Band gap, lattice parameter a and lattice parameter b of crystals of space group P2/m that contain oxygen

Each row gives the calculated band gap, lattice parameter a and lattice parameter b of one of 6 crystals of space group P2/m that contain oxygen (revPBE, SIESTA 5.4.2).

```
crystal    band gap (eV)   a (Å)   b (Å)
Si3GeO8            3.015  4.3204  2.7685
Si3SnO8            2.261  4.3749  2.8593
HfSi3O8            1.778  4.3943  2.8500
TiSi3O8            1.178  4.3566  2.7642
ScInCu2O4          1.171  5.8013  3.3290
Ti3NbO8            0.000  4.7300  2.9961
```

In most pairs of crystals, the one with the larger lattice parameter a also has the larger lattice parameter b. The trend fails for HfSi3O8 against Si3SnO8. With the larger lattice parameter a (4.3943 Å against 4.3749 Å), HfSi3O8 has the smaller lattice parameter b (2.8500 Å against 2.8593 Å). The lattice parameter b ranges from 2.7642 Å for TiSi3O8 to 3.3290 Å for ScInCu2O4.